I calculated the volume per atom, effective electron mass and minimum direct gap of 7 crystals of space group R-3m with PBE, using the unnamed plane-wave code, and the values are collected in the table below. Unlike the other columns, the mean atomic mass needs no calculation. The formula determines it.

```json
[
  {"crystal": "Mg4HgO5", "mean atomic mass (u)": 38, "volume per atom (Å³)": 10.641, "electron mass (mₑ)": 0.37, "minimum direct gap (eV)": 1.30},
  {"crystal": "Ge3Sn3N8", "mean atomic mass (u)": 49, "volume per atom (Å³)": 11.953, "electron mass (mₑ)": 0.10, "minimum direct gap (eV)": 0.25},
  {"crystal": "Mg6ZnS7", "mean atomic mass (u)": 31, "volume per atom (Å³)": 17.705, "electron mass (mₑ)": 0.41, "minimum direct gap (eV)": 2.23},
  {"crystal": "LiCuCl2", "mean atomic mass (u)": 35, "volume per atom (Å³)": 17.132, "electron mass (mₑ)": 0.38, "minimum direct gap (eV)": 1.97},
  {"crystal": "GaInN2", "mean atomic mass (u)": 53, "volume per atom (Å³)": 11.368, "electron mass (mₑ)": 0.27, "minimum direct gap (eV)": 0.53},
  {"crystal": "Na3LiI4", "mean atomic mass (u)": 73, "volume per atom (Å³)": 32.863, "electron mass (mₑ)": 0.28, "minimum direct gap (eV)": 3.67},
  {"crystal": "Na3CuI4", "mean atomic mass (u)": 80, "volume per atom (Å³)": 31.459, "electron mass (mₑ)": 0.26, "minimum direct gap (eV)": 1.75}
]
```

The spread in volume per atom is set by Na3LiI4, at 32.863 Å³, and Mg4HgO5, at 10.641 Å³. Where the volume per atom is larger, the minimum direct gap is mostly larger as well. I'd point out Ge3Sn3N8 and Mg4HgO5 as a counterexample. Ge3Sn3N8 has a volume per atom of 11.953 Å³ and Mg4HgO5 one of 10.641 Å³, while their minimum direct gaps are 0.25 eV and 1.30 eV, so the minimum direct gap of Ge3Sn3N8 is smaller.